SevenNet calculations with SevenNet-0 give the mean nearest-neighbour distance and formation energy of the 17 crystals that contain lead listed here. Mean atomic masses are taken from the formulas rather than computed.

| crystal | mean nearest-neighbour distance (Å) | formation energy (eV/atom) | mean atomic mass (u) |
|---|---|---|---|
| ScTaPb2O6 (Amm2) | 2.06 | −2.3914 | 73.6 |
| CaTi2Pb2 (P4/nmm) | 2.96 | 0.1175 | 110.0 |
| BaSrHfPbO6 (Pmm2) | 2.24 | −2.5466 | 70.7 |
| GeSn2Pb (Pmm2) | 2.78 | 0.1278 | 129.3 |
| CaTi2PbO6 (P4/mmm) | 2.11 | −2.7211 | 43.9 |
| HfNbPb2O6 (P4/mmm) | 2.23 | −2.2571 | 78.2 |
| Ga2PbTe4 (I-4m2) | 2.78 | −0.1523 | 122.4 |
| LuPb2AsS6 (P4/mmm) | 2.63 | −0.4412 | 85.7 |
| SrTi2PbO6 (Imm2) | 2.03 | −2.7612 | 48.7 |
| Cd3Pb3Te3Se2S (Cm) | 2.94 | −0.4494 | 127.6 |
| TiSnPb2O6 (P4/mmm) | 2.16 | −1.8572 | 67.7 |
| NaPb2Se6I (Fm-3m) | 2.80 | 0.1993 | 103.8 |
| Sr3PbF8 (Pm-3m) | 2.54 | −3.5363 | 51.8 |
| CaRu2PbO6 (I-42m) | 2.09 | −1.3817 | 54.5 |
| ZrTiSnPbO6 (Pmm2) | 2.03 | −2.3987 | 56.1 |
| SiGe6Pb (Amm2) | 2.53 | 0.1034 | 83.9 |
| Zr2Pb3Se7 (I4/mmm) | 2.76 | −0.7691 | 113.1 |

Where the mean atomic mass is higher, the formation energy is usually higher too. The trend does not hold for Cd3Pb3Te3Se2S and NaPb2Se6I: with a higher mean atomic mass (127.6 u against 103.8 u), Cd3Pb3Te3Se2S has a lower formation energy (−0.4494 eV/atom against 0.1993 eV/atom).